Below, 9 tin-doped crystals are listed together with their substitution energy and distance to the site's neighbours, which were obtained from PET-MAD-S 1.6 calculations in UPET 0.3.1.

```
crystal     crystal structure                                                              defect  substitution energy (eV)  mean distance to neighbours (Å)
Au5Sb                     R32                                          Sn-doped, cell of 24 atoms                     -0.51                           2.9710
Sr2InPd2                 C2/c                                          Sn-doped, cell of 30 atoms                     -0.34                           2.7713
Li2Ga4PtRh               R-3m  Sn-doped, +2% biaxial strain in the (0001) plane, cell of 32 atoms                      0.27                           2.9101
GaInSb2                   R3m                                          Sn-doped, cell of 28 atoms                      0.50                           2.8182
Al2GaSb3                 Imm2                                          Sn-doped, cell of 30 atoms                      1.03                           2.6227
Al2Cu                    Immm                                          Sn-doped, cell of 27 atoms                      1.12                           2.8270
Al2GaP3                  C222                                          Sn-doped, cell of 24 atoms                      1.59                           2.5005
GaAlAs2                   R3m                                          Sn-doped, cell of 28 atoms                      1.98                           2.5744
HfTi3N4                  R-3m                                          Sn-doped, cell of 32 atoms                      6.21                           2.1878
```

Where the distance to the site's neighbours is larger, the substitution energy is mostly lower. This tendency is not followed by Sn-doped Al2Cu and Sn-doped Sr2InPd2. Although Sn-doped Al2Cu has the larger distance to the site's neighbours (2.8270 Å, compared with 2.7713 Å for Sn-doped Sr2InPd2), its substitution energy of 1.12 eV is higher than the -0.34 eV of Sn-doped Sr2InPd2. The smallest distance to the site's neighbours was calculated for Sn-doped HfTi3N4 and the largest for Sn-doped Au5Sb, with values of 2.1878 Å and 2.9710 Å respectively. The defects are taken as neutral, and their energies refer to atoms exchanged with the pure elements.